# Exercise: density and mean nearest-neighbour distance for a set of crystals of four elements

Using UPET 0.3.1 with PET-OMat-S, the density and mean nearest-neighbour distance were calculated for each of 12 crystals of four elements, and the table records the results.

```
crystal      structure  density (g/cm³)  mean nearest-neighbour distance (Å)
SnGeSiC          P-4m2              5.2                                2.221
NiPd3Pt2Si3       Amm2             11.2                                2.418
Al4Sb2AsP         Pmm2              3.7                                2.510
Hf2Ti2C3N         R-3m              9.3                                2.222
CoNi2WO6            R3              7.0                                1.982
GaIn3As2N2          Pm              5.9                                2.265
Sr2NbSbO6       P4/mmm              5.5                                2.235
Ga2AgAsS2        I-4m2              4.7                                2.416
Na3InCo2O6        C2/m              5.1                                2.081
Al5InWO12           P1              5.5                                1.903
NiPd3SiGe3          Pm              8.3                                2.450
Sc2FeRuO6           R3              5.0                                2.039
```

Of all entries, Al4Sb2AsP had the largest mean nearest-neighbour distance (2.510 Å) and Al5InWO12 the smallest mean nearest-neighbour distance (1.903 Å). Knowing the density of a crystal in this set did not tell us much about its mean nearest-neighbour distance.